## Values of density, density of states near the Fermi level and lattice parameter a in crystals of the CsCl type

This table covers 6 crystals of the CsCl type. Their density, density of states near the Fermi level and lattice parameter a were obtained from calculations with revPBE in SIESTA.

```
crystal,density (g/cm³),DOS within 0.2 eV of the Fermi level (states/eV per atom),a (Å)
HfRu,13.36,0.230,3.263
YCu,6.00,0.600,3.482
ZrRh,8.89,0.979,3.310
TiRu,8.30,0.266,3.100
LiHg,9.62,0.292,3.296
ZrRu,9.00,0.306,3.286
```

The density of states near the Fermi level and the lattice parameter a tend to rise together in this table. ZrRh has a higher density of states near the Fermi level than YCu (0.979 states/eV per atom against 0.600 states/eV per atom), yet its lattice parameter a is smaller, at 3.310 Å against 3.482 Å. A mean density of states near the Fermi level of 0.267 states/eV per atom applies to the 3 crystals that contain ruthenium, while the rest average 0.624 states/eV per atom. Measured volumes are usually a little smaller than those from revPBE, so densities from revPBE are slightly too low.